The table below lists minimum direct gap, ionisation energy and electron affinity for 10 films with (11-20) faces. All values were calculated with LDA in Quantum ESPRESSO. The structures were not relaxed with the method used here. That step was done with PBEsol.

```
crystal	crystal structure	film	minimum direct gap (eV)	ionisation energy (eV)	electron affinity (eV)
Al2O3(11-20)	R-3c	7.2 Å	3.2	7.253	4.1
SiC(11-20)	wurtzite	12.3 Å, H-capped	2.5	5.179	2.6
MgTe(11-20)	wurtzite	20.5 Å	2.4	6.037	3.6
MgZnSe2(11-20)	P3m1	8.2 Å	2.3	6.237	4.0
CdSe(11-20)	wurtzite	8.6 Å	1.4	6.014	4.6
Pb2TeS(11-20)	R-3m	8.7 Å	1.1	4.913	3.9
BaTiSe3(11-20)	P3m1	9.0 Å	0.9	4.174	3.4
InAuTe2(11-20)	P3m1	9.1 Å	0.9	5.282	4.4
GaIn2As3(11-20)	P3m1	8.4 Å	0.8	5.119	4.3
TiSiC2(11-20)	P6_3mc	8.1 Å	0.6	4.586	4.0
```

The ionisation energy of Al2O3(11-20) is the highest here, 7.253 eV. The ionisation energy of BaTiSe3(11-20) is the lowest, 4.174 eV. Crystals with a higher ionisation energy mostly have a larger minimum direct gap as well. It is a tendency, not a strict rule. Against this, MgZnSe2(11-20) has a higher ionisation energy than SiC(11-20) (6.237 eV against 5.179 eV). Its minimum direct gap, 2.3 eV, is smaller than that of SiC(11-20), 2.5 eV. With 5.179 eV and 5.119 eV, SiC(11-20) and GaIn2As3(11-20) are close in ionisation energy. In minimum direct gap they are not, at 2.5 eV against 0.8 eV.